### Computed minimum direct gap, surface energy and ionisation energy for films that contain gallium

For 15 films that contain gallium, the minimum direct gap, surface energy and ionisation energy were calculated with PBEsol using GPAW 26.7.0 and are given below.

```
crystal          crystal structure    film  minimum direct gap (eV)  surface energy (J/m²)  ionisation energy (eV)
GaAgSeS(010)                    Cc   4.1 Å                     2.53                  0.329                    6.12
LiGaSe2(110)                 I-42d   6.2 Å                     2.34                  0.467                    5.93
GaAlN2(11-20)                 P3m1   6.3 Å                     2.31                  2.294                    5.95
GaAs(10-10)               wurtzite   3.5 Å                     1.89                  0.512                    5.32
NaLiGa2Te4(100)                I-4  10.1 Å                     1.57                  0.352                    5.26
Al2GaSb2As(100)               Imm2   4.2 Å                     1.55                  0.531                    5.23
Ga2BiAs(11-20)                 R3m   4.2 Å                     1.33                  0.381                    4.82
GaIn2Sb3(100)                 Imm2   4.5 Å                     1.30                  0.405                    4.82
Ga2InAs3(11-20)               P3m1   8.2 Å                     1.09                  0.586                    4.98
AlGa4Bi5(100)                 Imm2   4.5 Å                     1.03                  0.371                    4.49
GaAgTeSe(11-20)               P3m1   9.6 Å                     0.86                 -0.108                    5.28
BaGa2As2(010)               P2_1/c   9.9 Å                     0.71                  0.826                    3.42
GaCuSeS(11-20)                P3m1   5.8 Å                     0.69                  0.288                    5.25
AlGaInP3(11-20)               P3m1   5.9 Å                     0.61                  0.890                    5.44
GaInBiAs(11-20)                R3m  11.0 Å                     0.33                  0.465                    4.43
```

The highest surface energy belongs to GaAlN2(11-20) (2.294 J/m²), the lowest to GaAgTeSe(11-20) (-0.108 J/m²). The surface energy varies without a discernible dependence on the ionisation energy. LiGaSe2(110) and GaAlN2(11-20) have nearly the same ionisation energy (5.93 eV and 5.95 eV) but clearly different surface energies (0.467 J/m² and 2.294 J/m²).